This table collects calculated surface energy and mean nearest-neighbour distance for 10 films with (10-10) faces, obtained with MACE-MPA-0+D3(BJ) in MACE 0.3.16.

| crystal | crystal structure | film | surface energy (J/m²) | mean nearest-neighbour distance (Å) |
|---|---|---|---|---|
| GaSb(10-10) | wurtzite | 11.4 Å | 0.6 | 2.63 |
| CaMgO2(10-10) | R-3m | 4.6 Å | 2.0 | 2.06 |
| Cs2ScCoBr6(10-10) | P-3m1 | 6.6 Å | 0.2 | 2.85 |
| MgS(10-10) | P6_3mc | 7.0 Å | 0.8 | 2.39 |
| AlIn5N6(10-10) | P31m | 5.2 Å | 1.8 | 2.03 |
| Na3Sb(10-10) | P6_3/mmc | 9.2 Å | 0.8 | 2.95 |
| GeS2(10-10) | P3_221 | 11.5 Å | 0.2 | 2.23 |
| SiSnC2(10-10) | P6_3mc | 14.5 Å | 1.3 | 1.94 |
| ZnO(10-10) | wurtzite | 8.5 Å | 1.2 | 1.93 |
| Al3GaIn2N6(10-10) | P31m | 14.8 Å | 1.8 | 1.92 |

The mean nearest-neighbour distance tends to fall as the surface energy rises across the table. An exception appears when CaMgO2(10-10) is compared with ZnO(10-10). With a surface energy of 2.0 J/m² against 1.2 J/m², CaMgO2(10-10) has the higher surface energy, while its mean nearest-neighbour distance (2.06 Å) is larger than that of ZnO(10-10) (1.93 Å). A similar exception appears for Na3Sb(10-10) relative to GeS2(10-10). Its surface energy is higher (0.8 J/m² against 0.2 J/m²), while its mean nearest-neighbour distance is larger (2.95 Å against 2.23 Å).